VASP was used to calculate volume per atom and shear modulus at the r2SCAN level for 8 crystals that contain lead, and the table reports the values obtained.

```
crystal,volume per atom (Å³),shear modulus (GPa)
Ba2TiPbO6 (P4mm),14.63,77.95
Ca6SnPbO2 (Fm-3m),22.69,50.49
Si2Pb (P3m1),25.82,37.60
SnPb2S3 (P-3m1),25.97,32.78
SnPb2Se3 (P-3m1),28.76,30.39
Pb2TeSe (P4/mmm),32.12,27.66
Pb4Te3Se (Pmmm),33.57,26.68
CdPbP2 (I-42d),27.07,26.36
```

The largest value of volume per atom is found for Pb4Te3Se, the smallest for Ba2TiPbO6. The two values are 33.57 Å³ and 14.63 Å³. In general, where the shear modulus is higher, the volume per atom is smaller. The tendency does not hold for Pb2TeSe compared with CdPbP2. Although the shear modulus of Pb2TeSe is higher (27.66 GPa against 26.36 GPa), its volume per atom, 32.12 Å³, is larger than the 27.07 Å³ of CdPbP2. Of the crystals in the table, 3 contain selenium. Their mean volume per atom is 31.48 Å³, compared with 23.24 Å³ for the others.